**Calculated minimum direct gap and electron affinity for films with (110) faces**

Listed are 15 films with (110) faces with their minimum direct gap and electron affinity, as calculated with r2SCAN in VASP. Structural relaxation preceded these calculations and was done with PBEsol.

```
crystal            crystal structure                    film  minimum direct gap (eV)  electron affinity (eV)
CsKCl2(110)                        –  9 Å, Cs at the surface                      4.7                     0.4
ZrO2(110)                          –  7 Å, Zr at the surface                      3.8                     2.4
C(110)                       diamond         7.5 Å, H-capped                      2.6                     0.7
GeSn(110)                zinc blende         4.3 Å, H-capped                      2.2                     3.2
AlAs(110)                zinc blende                  14.1 Å                      1.7                     4.5
GaCuTe2(110)                   I-42d                   4.2 Å                      1.6                     3.7
AlP(110)                 zinc blende                   9.7 Å                      1.6                     4.7
SiGe(110)                zinc blende         7.9 Å, H-capped                      1.5                     3.3
PbSnS2(110)                   P4/mmm                  11.7 Å                      1.3                     3.0
ZrSnS4(110)                        –   8 Å, S at the surface                      1.2                     5.2
Sn7Se5S2(110)                   C2/m                   8.1 Å                      1.1                     4.0
GaSb(110)                zinc blende                  13.0 Å                      1.0                     4.0
Sn4Pb2Te3Se3(110)               P2/m                   7.6 Å                      0.8                     4.3
PbTe(110)                  rock salt                  11.5 Å                      0.7                     4.2
CdS(110)                   rock salt                  17.2 Å                      0.4                     4.8
```

Crystals with a larger minimum direct gap mostly have a smaller electron affinity. Against this tendency, AlP(110) has a larger minimum direct gap than Sn7Se5S2(110) (1.6 eV against 1.1 eV) and still a larger electron affinity (4.7 eV against 4.0 eV). The tendency also fails for AlAs(110) and PbSnS2(110). With minimum direct gap values of 1.7 eV and 1.3 eV, AlAs(110) has the larger minimum direct gap, yet its electron affinity, 4.5 eV, is larger than that of PbSnS2(110), 3.0 eV. The minimum direct gap is largest for CsKCl2(110), at 4.7 eV, and smallest for CdS(110), at 0.4 eV.